For 13 films that contain silicon, the table shows minimum direct gap and ionisation energy. These are results of PBEsol calculations run in GPAW. Before these calculations, each structure was relaxed using PBE.

```
crystal          crystal structure              film  minimum direct gap (eV)  ionisation energy (eV)
SiGe2Sn3C6(010)                 Cm            15.3 Å                    0.627                     5.1
CdSiAs2(110)                 I-42d             8.5 Å                    0.848                     5.1
Si2GeC(11-20)                  R3m             3.4 Å                    0.976                     4.9
Si5Sn(11-20)                  P3m1   8.0 Å, H-capped                    1.109                     4.7
Si4GeC(010)                     Cm             3.6 Å                    1.289                     5.1
SnSiO4(010)                   Cmmm            13.0 Å                    1.440                     7.3
SiC(110)               zinc blende  15.5 Å, H-capped                    1.632                     5.0
Y2Si3N4O3(100)             P-42_1m            11.5 Å                    1.663                     4.6
Si2GeSn(11-20)                 R3m   4.1 Å, H-capped                    1.998                     4.9
SiGeO4(100)                P-42_1m             6.5 Å                    2.852                     8.5
MgSiO3(0001)                   R-3             4.6 Å                    3.524                     4.5
SiO2(010)                   Pna2_1            14.2 Å                    4.077                     7.9
Y2Si2O7(110)                  C2/m            10.8 Å                    4.196                     6.3
```

In this set, the ionisation energy does not follow the minimum direct gap in any clear way.